# Crystals that contain gallium compared by width of the top valence band, density and shortest interatomic distance

Here we compare 9 crystals that contain gallium. We calculate their width of the top valence band, density and shortest interatomic distance with r2SCAN, using the unnamed code.

| crystal | top valence band width (eV) | density (g/cm³) | shortest distance (Å) |
|---|---|---|---|
| Ga2O3 (C2/m) | 0.7 | 5.93 | 1.833 |
| InGaZnO4 (R3m) | 0.6 | 6.40 | 1.912 |
| GaN (wurtzite) | 2.9 | 6.11 | 1.946 |
| GaN (zinc blende) | 3.7 | 6.11 | 1.948 |
| GaP (zinc blende) | 3.5 | 4.13 | 2.360 |
| GaCuSe2 (chalcopyrite) | 0.9 | 5.54 | 2.408 |
| GaAs (zinc blende) | 3.4 | 5.28 | 2.453 |
| GaAlAs2 (R3m) | 2.1 | 4.49 | 2.453 |
| GaSb (zinc blende) | 3.2 | 5.51 | 2.655 |

On the whole, the crystals with the larger shortest interatomic distance have the lower density. The tendency fails for GaSb against GaP: the shortest interatomic distance of GaSb is larger (2.655 Å versus 2.360 Å), and still its density is higher (5.51 g/cm³ versus 4.13 g/cm³). Of all entries, InGaZnO4 shows the highest density (6.40 g/cm³), while GaP shows the lowest density (4.13 g/cm³).